### Crystals of space group Fm-3m: band gap and lattice parameter a

The table lists the band gap and lattice parameter a of 8 crystals of space group Fm-3m, calculated with MS0 in VASP.

```
crystal    band gap (eV)  a (Å)
Ca2SiGeO6          2.653   7.32
Ba2ZrPbO6          2.527   8.50
Sr2SiGeO6          1.672   7.49
Ba2SiGeO6          0.425   7.73
VMo3               0.000   6.21
TiMo3              0.000   6.29
NbMo3              0.000   6.35
TaMo3              0.000   6.34
```

The 4 crystals that contain oxygen have a mean band gap of 1.819 eV. For the others, the mean is 0.000 eV. A larger lattice parameter a mostly goes with a larger band gap in this table. Against this tendency, Ba2SiGeO6 has a larger lattice parameter a than Ca2SiGeO6 (7.73 Å against 7.32 Å) and still a smaller band gap (0.425 eV against 2.653 eV).